For each of 7 films with (11-20) faces, the ionisation energy, electron affinity and band gap were calculated using revPBE as implemented in SIESTA, and the results are collected in the following table. Structural relaxation had been carried out with PBE before the present calculations.

```
crystal,crystal structure,film,ionisation energy (eV),electron affinity (eV),band gap (eV)
B2PN(11-20),R3m,8.7 Å,4.8,4.4,0.309
AlGa2Sb2As(11-20),P3m1,6.5 Å,4.7,4.4,0.254
Li2WGeO6(11-20),R-3,10.1 Å,6.4,4.3,2.109
Sc2SeC(11-20),R-3m,7.0 Å,3.7,2.9,0.775
YScInN3(11-20),P3m1,8.4 Å,3.1,2.3,0.840
ScAlMgO4(11-20),R3m,6.5 Å,5.6,1.7,3.876
CsRbI2(11-20),R-3m,13.5 Å,4.7,1.0,3.711
```

ScAlMgO4(11-20) shows the largest band gap of all entries, 3.876 eV. At the other end of the range lies AlGa2Sb2As(11-20), with 0.254 eV. In most cases, a crystal whose band gap is larger has an electron affinity that is smaller. A comparison of Li2WGeO6(11-20) and Sc2SeC(11-20) runs against this tendency. Li2WGeO6(11-20) has the larger band gap of the two (2.109 eV against 0.775 eV), while its electron affinity (4.3 eV) is larger than that of Sc2SeC(11-20) (2.9 eV).